## Results: outward shift of the neighbours, defect formation energy and maximum shift of a host atom for point defects in crystals that contain silver

I ran PBE calculations in VASP for 7 point defects in crystals that contain silver and collected their outward shift of the neighbours, defect formation energy and maximum shift of a host atom in the table below.

| crystal | crystal structure | defect | mean outward shift of neighbours (Å) | defect formation energy (eV) | max. shift of a host atom (Å) |
|---|---|---|---|---|---|
| La2CuAgSb4 | P-4m2 | Sb vacancy (site 2 of 3), cell of 31 atoms | −0.017 | 1.207 | 0.057 |
| AlAg | WC type | Ag vacancy, cell of 35 atoms | −0.062 | 0.277 | 0.091 |
| CaAgAs | P-62m | Ca vacancy, cell of 26 atoms | −0.037 | 3.505 | 0.108 |
| AgSnSe2 | R-3m | Sn vacancy, cell of 27 atoms | 0.150 | 1.487 | 0.171 |
| InAgAu3 | P3m1 | Au vacancy (next to 2 Ag, 6 Au and 3 In), cell of 29 atoms | −0.148 | 0.655 | 0.344 |
| AgCl | rock salt | Cl vacancy, cell of 31 atoms | −0.736 | 0.648 | 0.784 |
| Ag3SbS3 | R3c | S vacancy, cell of 27 atoms | −0.597 | 1.520 | 0.906 |

I get the largest outward shift of the neighbours for the Sn vacancy in AgSnSe2, at 0.150 Å, and the smallest outward shift of the neighbours for the Cl vacancy in AgCl, at −0.736 Å. As a rule in this table, a larger maximum shift of a host atom goes together with a smaller outward shift of the neighbours. One pair that does not fit is the Sn vacancy in AgSnSe2 (maximum shift of a host atom 0.171 Å, outward shift of the neighbours 0.150 Å) and the Ag vacancy in AlAg (maximum shift of a host atom 0.091 Å, outward shift of the neighbours −0.062 Å). The maximum shift of a host atom of the Sn vacancy in AgSnSe2 is larger, and still its outward shift of the neighbours is larger. The defects are neutral, and their energies are for atoms exchanged with the pure elements.